Data on defect formation energy and maximum shift of a host atom for point defects in crystals that contain oxygen

Covered here: 10 point defects in crystals that contain oxygen, each with its defect formation energy and maximum shift of a host atom as calculated by PET-OMat-S in UPET 0.3.1.

```
crystal     crystal structure                               defect  defect formation energy (eV)  max. shift of a host atom (Å)
ScInSiGeO7                 P1     H interstitial, cell of 34 atoms                          0.38                            0.8
LaYGeO5                    Pc     H interstitial, cell of 33 atoms                          1.04                            0.7
Bi2SeO2                I4/mmm         Se vacancy, cell of 24 atoms                          2.26                            0.1
Ba2TiO4                I4/mmm         Ba vacancy, cell of 34 atoms                          7.21                            0.2
ZrO2                 P4_2/nmc    Zr interstitial, cell of 25 atoms                          3.45                            0.2
ZrHfSe2O2                Pmm2  Zr-on-Hf antisite, cell of 24 atoms                          0.10                            0.0
AlGaO3                    R3c    Li interstitial, cell of 41 atoms                          0.48                            0.3
ScTaPb2O6                Amm2  Ta-on-Pb antisite, cell of 30 atoms                          0.98                            0.8
K2NbSbO6                 Pmm2   K-on-Sb antisite, cell of 40 atoms                          6.79                            1.5
Zn4SiSnO8                 I-4     H interstitial, cell of 29 atoms                          0.49                            0.2
```

At 7.21 eV, the defect formation energy of the Ba vacancy in Ba2TiO4 is the highest listed. The Zr-on-Hf antisite in ZrHfSe2O2 sits at the other end with 0.10 eV. No clear relation between maximum shift of a host atom and defect formation energy appears in this table.

Defect energies here are for neutral defects, with atoms exchanged with the pure elements.